### Table of lattice parameter a, elastic constant C13 and density for crystals of space group P4mm that contain carbon

Values of lattice parameter a, elastic constant C13 and density are given for 13 crystals of space group P4mm that contain carbon. All were calculated with PET-OMat-S in UPET.

\begin{tabular}{lrrr}
\hline
crystal & a (Å) & C13 (GPa) & density (g/cm³) \\
\hline
CaV2C2 & 3.83 & 37.88 & 3.4 \\
MgV2C2 & 3.76 & 52.47 & 3.5 \\
SrV2C2 & 3.88 & 24.94 & 4.1 \\
Y3Ti3Al2C2 & 4.55 & 57.92 & 4.3 \\
KIn2SbC & 4.67 & 11.44 & 4.7 \\
BaV2C2 & 3.87 & 38.45 & 4.8 \\
CsLu2AsC & 4.64 & 9.13 & 5.8 \\
Mg2Fe3Co3C2 & 3.79 & 66.28 & 6.4 \\
TiNb5CN5 & 3.13 & 135.05 & 7.5 \\
Nb2Cr2CN & 3.10 & 145.13 & 7.5 \\
NbCr2RuC2 & 3.10 & 131.44 & 7.9 \\
HfNb5CN5 & 3.16 & 122.43 & 8.9 \\
Ti3Ta3C4N2 & 3.11 & 135.97 & 9.9 \\
\hline
\end{tabular}

Where the lattice parameter a is larger, the elastic constant C13 is mostly lower. An exception is Y3Ti3Al2C2: its lattice parameter a is larger than that of CaV2C2 (4.55 Å against 3.83 Å), but its elastic constant C13 is higher (57.92 GPa against 37.88 GPa). Among the 4 crystals that contain nitrogen, the elastic constant C13 averages 134.65 GPa. The other crystals average 47.77 GPa.